Formation energy, mean nearest-neighbour distance and density of states near the Fermi level of crystals that contain tin

For this part of the report, 12 crystals that contain tin were calculated with r2SCAN in VASP, and their formation energy, mean nearest-neighbour distance and density of states near the Fermi level are given in the table.

| crystal | structure | formation energy (eV/atom) | mean nearest-neighbour distance (Å) | DOS within 0.2 eV of the Fermi level (states/eV per atom) |
|---|---|---|---|---|
| ScSn2 | cubic Laves | 0.063 | 3.184 | 1.17 |
| Sc2AuSn | F-43m | -0.190 | 3.015 | 1.85 |
| In2AuSn | P-6m2 | -0.011 | 2.944 | 0.44 |
| AuSn4 | I4_1/a | 0.073 | 2.911 | 0.48 |
| Cu2AuSn | Heusler | 0.055 | 2.734 | 0.25 |
| NiPdSn8 | C222 | -0.079 | 2.718 | 0.35 |
| InCuAu2Sn4 | P2/m | -0.037 | 2.715 | 0.39 |
| NiCu5Sn2 | Pmm2 | 0.002 | 2.600 | 0.33 |
| Ge5Sn3 | Cm | 0.117 | 2.561 | 0.11 |
| NbSnPb2O6 | I4/m | -1.866 | 2.157 | 0.57 |
| Hg2SnF6 | P-62m | -1.924 | 2.134 | 0.09 |
| SiSn2C5 | P3m1 | 1.098 | 1.780 | 0.22 |

The formation energy and the density of states near the Fermi level did not appear to be related in any clear way. The formation energy ranged from -1.924 eV/atom for Hg2SnF6 to 1.098 eV/atom for SiSn2C5.